# Calculated bulk modulus, longitudinal speed of sound, elastic constant C13 and maximum zone-centre phonon frequency without LO shift, crystals of three elements

Runs in UPET with PET-OMat-S gave the bulk modulus, longitudinal speed of sound, elastic constant C13 and maximum zone-centre phonon frequency without LO shift of the 14 crystals of three elements listed in the table.

| crystal | structure | bulk modulus (GPa) | longitudinal speed of sound (km/s) | C13 (GPa) | max. phonon at Γ, no LO shift (cm⁻¹) |
|---|---|---|---|---|---|
| Li3CoF6 | R-3 | 50.73 | 5.05 | 32.8 | 547.52 |
| RbGa6Au4 | P-6m2 | 61.38 | 3.09 | 49.9 | 157.96 |
| Al4As3P | P3m1 | 68.66 | 6.12 | 31.3 | 422.77 |
| B5Sb3As2 | R3m | 106.18 | 6.29 | 37.5 | 669.20 |
| CrNiAs2 | P-3m1 | 106.99 | 4.91 | 89.9 | 270.15 |
| Al3CuIr | P3m1 | 131.57 | 5.66 | 66.7 | 366.20 |
| ZrCoSi2 | P4/mmm | 132.55 | 5.84 | 94.9 | 372.52 |
| HfCo4Ge6 | I-42m | 135.47 | 5.13 | 71.8 | 324.09 |
| Hf2NiRu | P4/mmm | 166.85 | 4.34 | 135.7 | 178.70 |
| AlCuIr | P3m1 | 168.79 | 4.74 | 112.3 | 350.49 |
| AlNiPt | P3m1 | 172.10 | 4.70 | 120.1 | 365.77 |
| Ni2PdPt | R3m | 198.36 | 4.83 | 125.2 | 273.22 |
| ZrTiC2 | P-3m1 | 225.81 | 8.73 | 118.9 | 679.97 |
| Zr2Nb3N5 | P-6m2 | 270.20 | 8.05 | 139.6 | 607.17 |

Of the crystals in the table, ZrTiC2 had the highest maximum zone-centre phonon frequency without LO shift (679.97 cm⁻¹) and RbGa6Au4 the lowest maximum zone-centre phonon frequency without LO shift (157.96 cm⁻¹). Crystals with a higher longitudinal speed of sound mostly had a higher maximum zone-centre phonon frequency without LO shift as well. One case ran the other way: CrNiAs2, with the higher longitudinal speed of sound (4.91 km/s against 4.70 km/s for AlNiPt), had a maximum zone-centre phonon frequency without LO shift of 270.15 cm⁻¹, lower than the 365.77 cm⁻¹ of AlNiPt. Mean maximum zone-centre phonon frequency without LO shift: 553.22 cm⁻¹ for the 3 crystals that contain zirconium, 356.92 cm⁻¹ for the others. The maximum zone-centre phonon frequency without LO shift of Li3CoF6 (547.52 cm⁻¹) differed clearly from that of HfCo4Ge6 (324.09 cm⁻¹), even though their longitudinal speed of sound was nearly equal (5.05 km/s and 5.13 km/s).